We calculated the formation energy and volume per atom of 14 crystals that contain chlorine with MACE-MPA-0, using MACE. The results are shown in the table below.

| crystal | structure | formation energy (eV/atom) | volume per atom (Å³) |
|---|---|---|---|
| Tl2ICl | P4/mmm | −0.9315 | 41.08 |
| CdHClO | P6_3mc | −1.2446 | 16.07 |
| Cs2LiLuCl6 | R-3m | −2.2549 | 30.26 |
| Li5NCl2 | R-3m | −1.1630 | 13.56 |
| Mg2SbCl | R3m | −0.6943 | 26.64 |
| La2B4BrClO8 | P1 | −2.8519 | 14.29 |
| La5Sn3Cl | P6_3/mcm | −1.0766 | 31.18 |
| CsPbCl3 | cubic perovskite | −1.6444 | 38.06 |
| Cs8BrN2Cl | F-43m | −0.2828 | 64.08 |
| Li6FeCl8 | Fm-3m | −1.6875 | 18.54 |
| InTl2AgCl6 | P-3m1 | −1.0607 | 31.31 |
| LiNbNCl | P-6m2 | −0.8416 | 12.75 |
| Cs4NbBiBr4Cl8 | C2/m | −1.6295 | 40.62 |
| K2ICl | P4/mmm | −1.7896 | 40.22 |

It is natural to ask whether the formation energy and the volume per atom are linked. For the crystals in this table, there is no clear sign that they are. Taking the mean formation energy over the 3 crystals that contain nitrogen gives −0.7625 eV/atom. For the remaining crystals, the mean is −1.5332 eV/atom.